Computed density of states near the Fermi level and work function for a set of films with (0001) faces

The following table holds results for 8 films with (0001) faces, namely their density of states near the Fermi level and work function. These were computed with LDA in VASP 6.6.1. Before these calculations, the structures had been relaxed with a different method, PBEsol.

```
crystal        crystal structure                    film  DOS within 0.2 eV of the Fermi level (states/eV per atom)  work function (eV)
Zr(0001)                  P6/mmm                  14.5 Å                                                        1.1                 3.7
Ti3Ag(0001)             P6_3/mmc                   4.8 Å                                                        1.8                 4.4
ZrCu2P2(0001)              P-3m1                  18.3 Å                                                        0.2                 4.9
GaRu3(0001)             P6_3/mmc                   4.3 Å                                                        1.2                 5.1
TaCo3(0001)                 R-3m                  16.4 Å                                                        1.3                 5.3
RhRu(0001)                     –  9 Å, Rh at the surface                                                        1.2                 5.5
Rh(0001)                     hcp                  15.2 Å                                                        1.8                 5.6
IrRu(0001)                     –  9 Å, Ir at the surface                                                        0.9                 5.8
```

The two ends of the work function column are IrRu(0001), whose value of 5.8 eV is the largest, and Zr(0001), whose value of 3.7 eV is the smallest. Knowing the density of states near the Fermi level of a crystal in this set says little about its work function. If only the 3 crystals that contain ruthenium are considered, the mean work function is 5.5 eV. The remaining crystals give a mean of 4.8 eV.